Using UPET and PET-OMat-S, we calculated the Debye temperature, bulk modulus and mean nearest-neighbour distance of 12 crystals of space group Immm, and the table that follows lists them for each crystal.

```
crystal    elastic Debye temperature (K)  bulk modulus (GPa)  mean nearest-neighbour distance (Å)
Mg6SiSn2                             354                  45                                2.818
Pb5SeS4                              201                  49                                3.001
Ni4PtSi10                            352                 150                                2.363
Co2IrSi6                             408                 179                                2.350
WSn3O8                               471                 184                                2.081
VCo2                                 428                 192                                2.494
AlMo3                                429                 204                                2.665
NbCr4N5                              652                 220                                2.053
Zr4CrN5                              621                 232                                2.222
Zr2Ti3N5                             718                 254                                2.164
Ti2VCN2                              870                 274                                2.095
Ta4VC5                               554                 306                                2.193
```

As a rule, though not without exceptions, the crystals whose bulk modulus is higher are also those whose Debye temperature is higher. Contrary to this tendency, Ta4VC5 has a higher bulk modulus than NbCr4N5 (306 GPa against 220 GPa), while its Debye temperature is lower (554 K against 652 K). Grouping the crystals gives the following means for the Debye temperature: 715 K for the 4 that contain nitrogen, and 400 K for the remainder. Of all the crystals here, Ti2VCN2 has the highest Debye temperature (870 K), while Pb5SeS4 has the lowest (201 K).